## Results for crystals of three elements: effective electron mass and band gap

The table gives effective electron mass and band gap for 6 crystals of three elements, calculated with RPBE+D3 in PySCF. The structures used here were relaxed in advance at the PBEsol level.

| crystal | structure | electron mass (mₑ) | band gap (eV) |
|---|---|---|---|
| AlBN2 | P-4m2 | 0.42 | 3.1 |
| Sr3SbCl3 | Pm-3m | 0.42 | 1.9 |
| Sr3AsCl3 | Pm-3m | 0.44 | 1.9 |
| InAlN2 | P3m1 | 0.16 | 1.1 |
| Sr3PCl3 | Pm-3m | 0.47 | 2.0 |
| Sr3NCl3 | Pm-3m | 0.50 | 1.5 |

Of the crystals listed, Sr3NCl3 has the largest effective electron mass (0.50 mₑ). The smallest belongs to InAlN2 (0.16 mₑ). Knowing the effective electron mass of a crystal in this table says little about its band gap. In the series Sr3NCl3 0.50 mₑ, Sr3PCl3 0.47 mₑ, Sr3AsCl3 0.44 mₑ, Sr3SbCl3 0.42 mₑ, one element moves down a group and the effective electron mass falls at each step.